Table of crystals that contain magnesium with computed volume per atom, Debye temperature and density

We computed volume per atom, Debye temperature and density with PET-MAD-S 1.6 in UPET 0.3.1 for 15 crystals that contain magnesium, and the table gives the results.

| crystal | structure | volume per atom (Å³) | elastic Debye temperature (K) | density (g/cm³) |
|---|---|---|---|---|
| MgH2 | rutile | 9.99 | 752.5 | 1.458 |
| KMgF3 | cubic perovskite | 12.56 | 580.8 | 3.183 |
| Mg3GaN | Pm-3m | 15.47 | 506.0 | 3.363 |
| MgNbMo2 | P2/m | 16.75 | 390.7 | 7.661 |
| SrCa3Mg8 | P3m1 | 29.51 | 332.9 | 1.886 |
| Mg3GaP | Pm-3m | 22.68 | 331.6 | 2.542 |
| MgSn2P2 | R-3m | 22.56 | 288.8 | 4.765 |
| Mg10GaTl | C2 | 22.09 | 273.9 | 3.239 |
| MgGeSbAs | P-4 | 27.87 | 244.2 | 4.373 |
| Mg2AsBr | R3m | 28.72 | 225.5 | 2.941 |
| Mg3CdTe2SeS | Pmm2 | 29.24 | 220.9 | 3.915 |
| MgCd5TeSe5 | Cm | 29.37 | 187.6 | 5.224 |
| Mg3CdTe4 | P-43m | 34.06 | 170.2 | 4.240 |
| MgHg2Te2Se | P3m1 | 32.80 | 124.5 | 6.410 |
| Mg2CdBi2 | P-3m1 | 28.61 | 111.8 | 6.720 |

If you compare crystals two at a time, the one with the higher Debye temperature mostly has the smaller volume per atom. The tendency does not hold for SrCa3Mg8 and MgGeSbAs. The Debye temperature is 332.9 K for SrCa3Mg8 and 244.2 K for MgGeSbAs, while the volume per atom is 29.51 Å³ and 27.87 Å³ respectively, so the volume per atom of SrCa3Mg8 is larger.